Calculated band gaps for 12 crystals that contain selenium (PBE+D3(BJ), GPAW 26.7.0). Geometries: taken from a prior relaxation with r2SCAN. Mean atomic mass comes straight from the formula, not from the calculations.

```
crystal,mean atomic mass (u),band gap (eV)
Na4SeS (P4/mmm),34,2.3
GeSe2O6 (P2_1/c),36,4.1
Mg3CdSe4 (Cm),63,2.0
MgCdSe2 (R3m),74,1.3
ZnSnSeS (P4/mmm),74,0.0
CdSe (wurtzite),96,0.6
MgHgSe2 (P6_3mc),96,0.4
Zn3CdHg2Se6 (Cm),99,0.2
TlCuSe2 (I-42d),106,0.0
Cd2TeSe (Cm),108,0.5
Cd2TeSe (P-3m1),108,0.0
MgHg2Te2Se (P3m1),127,0.0
```

Where the band gap is larger, the mean atomic mass tends to be lower. Against the trend, Cd2TeSe (Cm) has a mean atomic mass of 108 u, higher than the 74 u of ZnSnSeS, even though its band gap of 0.5 eV is larger than the 0.0 eV of ZnSnSeS.